**A table of minimum optical phonon frequency and density for crystals that contain palladium**

For each of 8 crystals that contain palladium, we calculated the minimum optical phonon frequency and density with EAM, using LAMMPS, and the results are collected in the table below.

| crystal | structure | min. optical phonon at Γ (cm⁻¹) | density (g/cm³) |
|---|---|---|---|
| PdPt2 | CdI2 type | 65 | 18.5 |
| Ni8Pd3Pt | C2/m | 72 | 11.1 |
| CoNiPdPt | Pm | 76 | 13.5 |
| Pd5Pt3 | Cmm2 | 81 | 15.8 |
| Ni2Pd | C2/c | 91 | 10.0 |
| Ni3Pd | Imm2 | 98 | 9.7 |
| Ni7Pd | C2/m | 117 | 9.4 |
| FeCoPd2 | Heusler | 164 | 10.4 |

A higher minimum optical phonon frequency and a lower density tend to go together in these crystals, even if not every crystal fits the pattern. One exception is worth pointing out: Pd5Pt3 has a higher minimum optical phonon frequency than Ni8Pd3Pt (81 cm⁻¹ against 72 cm⁻¹), but its density is higher, 15.8 g/cm³ compared with 11.1 g/cm³. Comparing FeCoPd2 with Ni3Pd gives another counterexample. The minimum optical phonon frequency of FeCoPd2, at 164 cm⁻¹, is higher than the 98 cm⁻¹ of Ni3Pd, whereas its density, at 10.4 g/cm³, is higher than the 9.7 g/cm³ found for Ni3Pd. It helps to split the table in two. Of the crystals, 4 contain platinum, and their mean minimum optical phonon frequency is 74 cm⁻¹, whereas the other crystals have a mean of 118 cm⁻¹. The minimum optical phonon frequency is highest for FeCoPd2 (164 cm⁻¹) and lowest for PdPt2 (65 cm⁻¹).